### Calculated electron affinity and band gap of films with (001) faces

We calculated the electron affinity and band gap of 9 films with (001) faces with PBEsol. The runs were done in the unnamed code. The table shows the results.

| crystal | crystal structure | film | electron affinity (eV) | band gap (eV) |
|---|---|---|---|---|
| KF(001) | rock salt | 10.6 Å | 0.711 | 5.345 |
| LiBr(001) | rock salt | 8.1 Å | 1.683 | 4.892 |
| SiGeN2O(001) | P2_1 | 19.2 Å | 3.745 | 2.794 |
| Si(001) | Cmcm | 19.0 Å, H-capped | 3.918 | 0.435 |
| TiO2(001) | Pnma | 9.0 Å | 3.998 | 2.643 |
| RuS2(001) | Pa-3 | 5.6 Å | 4.241 | 0.774 |
| ZnGeO3(001) | Pnma | 5.0 Å | 5.139 | 1.565 |
| PtI2(001) | P2_1/c | 10.2 Å | 5.181 | 0.558 |
| Ag2SeO4(001) | Fddd | 15.7 Å | 5.750 | 0.446 |

The electron affinity is largest for Ag2SeO4(001) (5.750 eV) and smallest for KF(001) (0.711 eV). Crystals with a larger electron affinity mostly have a smaller band gap. ZnGeO3(001) is an exception. Its electron affinity is larger than that of Si(001) (5.139 eV against 3.918 eV). But its band gap is larger: 1.565 eV against 0.435 eV. Mean electron affinity of the 4 crystals that contain oxygen: 4.658 eV. Mean electron affinity of the others: 3.147 eV.